Crystals that contain arsenic and their calculated mean nearest-neighbour distance and density

The following table gives calculated values of mean nearest-neighbour distance and density for 12 crystals that contain arsenic. The calculations were carried out in VASP 6.6.1 at the PBE+D3(BJ) level. It should be kept in mind that such calculations cannot tell whether each of these crystals can be made, and several are known only on paper.

```
crystal               mean nearest-neighbour distance (Å)  density (g/cm³)
Ca2As (antifluorite)                               2.9906             3.13
Sb5AsTe3Se3 (P3m1)                                 2.8952             6.44
Bi2As4Te8Se (Cm)                                   2.8442             7.02
SbAsTe2S (C2/m)                                    2.6870             5.98
TaSbAs2Cl2 (P3m1)                                  2.6839             6.42
ScVAs2I2 (Cm)                                      2.6086             5.07
PtAs2 (CdI2 type)                                  2.5328            10.60
InAsS4 (P2/m)                                      2.4589             4.30
GaAs (wurtzite)                                    2.4569             5.24
PtAs2 (Pa-3)                                       2.4523            10.65
Ca3AsPO7 (I4mm)                                    1.9795             3.91
AlGaB2As2N2 (Pmm2)                                 1.8820             4.01
```

In the present set, the mean nearest-neighbour distance varies without any clear dependence on the density.